The table lists maximum gap near the Fermi level, defect formation energy and outward shift of the neighbours for 15 silicon vacancies, calculated with PBEsol in VASP.

```
crystal	crystal structure	defect	max. gap near the Fermi level (eV)	defect formation energy (eV)	mean outward shift of neighbours (Å)
SiSn3C4	P-43m	Si vacancy, cell of 31 atoms	1.013	8.3	0.4
Na2Si2Se5	Cmcm	Si vacancy (site 2 of 2), cell of 35 atoms	0.478	3.6	-0.4
Zr3Si3N8	R3	Si vacancy, cell of 27 atoms	1.020	6.7	0.4
SiO2	C2/c	Si vacancy (site 1 of 2), cell of 35 atoms	4.088	7.5	-0.1
Si3SnC4	Cm	Si vacancy (site 3 of 3), cell of 31 atoms	1.952	7.0	0.5
Si4SnC5	I-4	Si vacancy, cell of 29 atoms	0.555	8.1	0.2
YTaSi2O8	I-4	Si vacancy (site 1 of 2), cell of 23 atoms	2.809	13.8	0.3
TiSiC2	P6_3mc	Si vacancy, cell of 31 atoms	0.625	5.1	0.6
Si7SnC8	Cm	Si vacancy (site 2 of 7), cell of 31 atoms	1.054	7.4	0.4
MgSiN2	Pna2_1	Si vacancy, cell of 31 atoms	3.001	12.0	0.2
MgSiP2	I-42d	Si vacancy, cell of 31 atoms	0.994	3.8	-0.5
ZnSiAs2	I-42d	Si vacancy, −1% biaxial strain in the (001) plane, cell of 31 atoms	0.731	3.0	-0.3
ZrSiO4	I4_1/amd	Si vacancy, cell of 35 atoms	3.712	15.3	0.0
LaNbSi2O8	I-4m2	Si vacancy (site 2 of 2), cell of 35 atoms	1.335	9.2	-0.2
Y2Si2O7	C2/m	Si vacancy, cell of 32 atoms	2.351	14.3	-0.3
```

- The largest maximum gap near the Fermi level in the table belongs to the Si vacancy in SiO2 (4.088 eV), the smallest to the Si vacancy in Na2Si2Se5 (0.478 eV).
- In most pairs of crystals, the one with the larger maximum gap near the Fermi level also has the higher defect formation energy.
- The tendency does not hold for the Si vacancy in Zr3Si3N8 and the Si vacancy in Si4SnC5. Although the maximum gap near the Fermi level of the Si vacancy in Zr3Si3N8 is larger (1.020 eV compared with 0.555 eV), its defect formation energy of 6.7 eV is lower than the 8.1 eV of the Si vacancy in Si4SnC5.
- Separating the table into crystals that contain oxygen and those that do not gives mean maximum gaps near the Fermi level of 2.859 eV for the 5 in the first group and 1.142 eV for the rest.